# Point defects in crystals that contain sulfur compared by distance to the site's neighbours and change in volume per atom

This entry covers 11 point defects in crystals that contain sulfur. Their distance to the site's neighbours and change in volume per atom come from PET-OMat-S+D3(BJ) calculations run in UPET.

```
crystal,crystal structure,defect,mean distance to neighbours (Å),change in volume (%)
WSeS,P3m1,"Cl-doped, cell of 36 atoms",2.498,-0.3
WMo3S8,Pmm2,"Cr-doped, cell of 24 atoms",2.318,-1.5
Zn2In2S5,R3m,"P-doped, cell of 36 atoms",2.245,0.1
BaS,I4/mmm,"25% Sb, +1% biaxial strain in the (001) plane",3.309,3.4
In4Se3S,C2/m,6.25% Pb,2.810,0.9
WMoSe2S2,P3m1,"I-doped, +1.5% biaxial strain in the (0001) plane, cell of 24 atoms",2.740,1.7
Ga2SeS,P-6m2,"P-doped, cell of 32 atoms",2.333,-0.5
WMoTe2S2,P3m1,25% Cl,2.545,0.7
W4Se7S,Pm,14.3% Bi,2.884,3.9
Mo4Te3S5,Cm,12.5% Sc,2.599,0.7
GaCuTeS,I2_12_12_1,"As-doped, cell of 32 atoms",2.379,0.7
```

BaS with 25% Sb has the largest distance to the site's neighbours in the table, at 3.309 Å, and P-doped Zn2In2S5 the smallest, at 2.245 Å. In general, where the change in volume per atom is larger, the distance to the site's neighbours is larger too, with some exceptions. P-doped Zn2In2S5 does not fit this tendency. Its change in volume per atom is larger than that of P-doped Ga2SeS (0.1 % against -0.5 %), yet its distance to the site's neighbours is smaller (2.245 Å against 2.333 Å).